Below you'll find effective electron mass and band gap for 6 crystals that contain gallium. These are calculated values. I used VASP 6.6.1 with TPSS. The structures were relaxed first, with LDA. These calculations used them as they were.

```
crystal           electron mass (mₑ)  band gap (eV)
La2GaInO6 (R-3)                 0.54            3.9
AlGa2InO6 (R3)                  0.26            3.1
TaGaO4 (P1)                     0.83            4.4
Sc2GaIn2N5 (R3m)                0.50            1.9
AlGaIn2O6 (R3)                  0.24            2.5
TaGaO4 (C2)                     1.02            3.6
```

Sc2GaIn2N5 has the smallest band gap here, 1.9 eV. At the other end is TaGaO4 (P1), with 4.4 eV. There is a rough trend. A larger band gap mostly comes with a larger effective electron mass. It doesn't hold for every pair. La2GaInO6 has a band gap of 3.9 eV and TaGaO4 (C2) one of 3.6 eV. Still, the effective electron mass of La2GaInO6 (0.54 mₑ) is smaller than that of TaGaO4 (C2) (1.02 mₑ).

One caveat: some of these crystals exist only on paper. Whether all of them can be made is not shown by these calculations.